# Debye temperature and formation energy across crystals of space group Amm2

Below are Debye temperature and formation energy of 13 crystals of space group Amm2. The values come from PBEsol calculations run in the unnamed plane-wave code. The mean atomic mass column comes from the chemical formula, not from the calculations. Whether all of these crystals can be made is not settled by calculations of this kind. Some are known only on paper.

```
crystal      elastic Debye temperature (K)  mean atomic mass (u)  formation energy (eV/atom)
AlGa2InSb4                           239.0                 96.04                     −0.0941
AlIn3BiAs3                           208.5                100.65                     −0.1060
In4As3P                              246.8                 89.38                     −0.1925
In4AsP3                              278.2                 78.39                     −0.1998
Al2In2SbAs3                          271.4                 78.77                     −0.2299
Ga4AsP3                              403.8                 55.84                     −0.3783
Lu2AlGaB8                            637.7                 44.43                     −0.4152
VW2CN2                               675.8                 76.44                     −0.5483
Ti3W3Si4                             499.6                 80.75                     −0.5811
TaWMo2N4                             598.4                 76.59                     −0.6715
MgZnCd2Se4                           211.1                 78.80                     −0.7425
Ta2NbCN2                             562.0                 82.47                     −1.0077
Al4SiSnO10                           729.5                 25.92                     −2.7021
```

As a rule, the Debye temperature is lower in crystals whose mean atomic mass is higher. The tendency does not hold for Ta2NbCN2 and In4AsP3. Despite a higher mean atomic mass (82.47 u against 78.39 u), Ta2NbCN2 has a higher Debye temperature, 562.0 K against 278.2 K. The highest Debye temperature in the table belongs to Al4SiSnO10 (729.5 K), the lowest to AlIn3BiAs3 (208.5 K). For the 5 crystals that contain indium, the mean Debye temperature comes to 248.8 K. The other crystals give 539.7 K.